Listed below are 8 point defects in crystals that contain germanium with their outward shift of the neighbours, maximum shift of a host atom and defect formation energy, all calculated in GPAW 26.7.0 with PBE.

```
crystal   crystal structure                                                defect  mean outward shift of neighbours (Å)  max. shift of a host atom (Å)  defect formation energy (eV)
Si7Ge5                 P3m1     Ge-on-Si antisite (site 4 of 7), cell of 48 atoms                                  0.04                           0.05                        -0.072
Si5Ge2C                 I-4                    Ge-on-C antisite, cell of 32 atoms                                  0.36                           0.36                         0.613
Ge3Sn                P6_3mc  Ge vacancy (next to 3 Ge and 1 Sn), cell of 31 atoms                                 -0.08                           0.70                         1.829
CaRu2Ge2             I4/mmm                   Ca-on-Ru antisite, cell of 25 atoms                                  0.25                           0.25                         1.987
SiGe2                  P3m1            Si vacancy (site 2 of 2), cell of 23 atoms                                 -0.12                           0.38                         2.233
SrCaGe                 Pnma                          Ca vacancy, cell of 23 atoms                                  0.12                           0.33                         2.282
SiGe                 Pmc2_1  Si vacancy (next to 2 Ge and 2 Si), cell of 23 atoms                                 -0.50                           1.80                         2.375
Si13Ge3                  Cm            Ge vacancy (site 1 of 3), cell of 31 atoms                                 -0.29                           0.41                         3.389
```

Crystals with a larger maximum shift of a host atom tend to have a smaller outward shift of the neighbours, though not in every case. Compared with the Ge-on-Si antisite in Si7Ge5, the Ge-on-C antisite in Si5Ge2C has the larger maximum shift of a host atom (0.36 Å against 0.05 Å) and still the larger outward shift of the neighbours (0.36 Å against 0.04 Å). The largest outward shift of the neighbours is found for the Ge-on-C antisite in Si5Ge2C and the smallest for the Si vacancy in SiGe, with 0.36 Å and -0.50 Å.

Each defect is neutral, and its energy is for atoms exchanged with the pure elements.